**Lattice parameter a and formation energy of crystals of space group P4_132**

Using PBE in VASP 6.6.1, lattice parameter a and formation energy were calculated for 10 crystals of space group P4_132, and the table gives the results.

| crystal | a (Å) | formation energy (eV/atom) |
|---|---|---|
| V3Ga2C | 6.65 | -0.376 |
| V3Re2B | 6.78 | -0.156 |
| Cr3Re2B | 6.61 | 0.070 |
| V3Al2B | 6.76 | -0.316 |
| V2W3C | 6.87 | 0.015 |
| Fe2Mo3C | 6.73 | 0.012 |
| V3Al2C | 6.67 | -0.397 |
| Cr3Fe2B | 6.36 | 0.093 |
| Cr3Al2B | 6.54 | -0.082 |
| Fe2Mo3B | 6.79 | 0.070 |

With 6.87 Å, V2W3C has the largest lattice parameter a in the table, while Cr3Fe2B has the smallest, 6.36 Å. In this table the formation energy and the lattice parameter a show no clear relation. A mean lattice parameter a of 6.50 Å belongs to the 3 crystals that contain chromium. For the remaining crystals it is 6.75 Å.